## Crystals of two elements: minimum direct gap, minimum optical phonon frequency, maximum zone-centre phonon frequency without LO shift and mean nearest-neighbour distance

The following table collects the calculated minimum direct gap, minimum optical phonon frequency, maximum zone-centre phonon frequency without LO shift and mean nearest-neighbour distance of 9 crystals of two elements. The calculations were carried out in VASP 6.6.1 at the SCAN level.

```
crystal	minimum direct gap (eV)	min. optical phonon at Γ (cm⁻¹)	max. phonon at Γ, no LO shift (cm⁻¹)	mean nearest-neighbour distance (Å)
MgO (P6_3/mmc)	4.099	291.33	557.38	2.003
CdS (wurtzite)	1.564	43.56	302.72	2.538
SiC (wurtzite)	4.486	273.43	862.97	1.881
SiC (P-6m2)	3.216	200.06	863.05	1.767
Cu3N (ReO3 type)	0.837	163.51	689.63	1.891
CdTe (wurtzite)	1.010	-39.67	140.28	2.829
Cu2O (Pn-3m)	0.815	-99.55	665.12	1.836
Ag2O (Pn-3m)	0.243	85.08	560.51	2.050
K3Sb (Fm-3m)	1.301	59.27	123.74	3.653
```

With respect to the minimum direct gap, the extremes are SiC (wurtzite) at 4.486 eV and Ag2O at 0.243 eV. Crystals with a larger minimum direct gap tend to have a higher minimum optical phonon frequency as well. A counterexample is provided by CdS and Cu3N. The minimum direct gap is 1.564 eV for CdS and 0.837 eV for Cu3N, so that of CdS is larger. The minimum optical phonon frequency is 43.56 cm⁻¹ for CdS and 163.51 cm⁻¹ for Cu3N, so that of CdS is lower. Negative values among the phonon frequencies in the table stand for imaginary frequencies, and these mark the structure as unstable in its present form.